## Calculated distance to the site's neighbours and change in volume per atom of point defects in crystals that contain tin

Calculated values of distance to the site's neighbours and change in volume per atom for 7 point defects in crystals that contain tin are collected in the table. All calculations used PET-OMat-S and were run in UPET 0.3.1.

| crystal | crystal structure | defect | mean distance to neighbours (Å) | change in volume (%) |
|---|---|---|---|---|
| Ge7SnC4 | P3m1 | 25% P | 2.451 | 12.0 |
| GeSn7 | P-43m | In-doped, cell of 32 atoms | 2.852 | 1.0 |
| Si2Ge3Sn2C | Pm | 12.5% Sb | 2.389 | 0.5 |
| VFe2Sn | Heusler | 12.5% Sb | 2.567 | 0.0 |
| MnPtSn | half-Heusler | 12.5% Ir | 2.668 | -0.3 |
| Sn2TiO4 | P4_2/mbc | Ga-doped, cell of 28 atoms | 2.035 | -1.4 |
| SrCaSn | Pnma | 25% Y | 3.678 | -3.8 |

SrCaSn with 25% Y has the largest distance to the site's neighbours in the table, at 3.678 Å, and Ga-doped Sn2TiO4 the smallest, at 2.035 Å. Across the table, the distance to the site's neighbours varies without evident dependence on the change in volume per atom.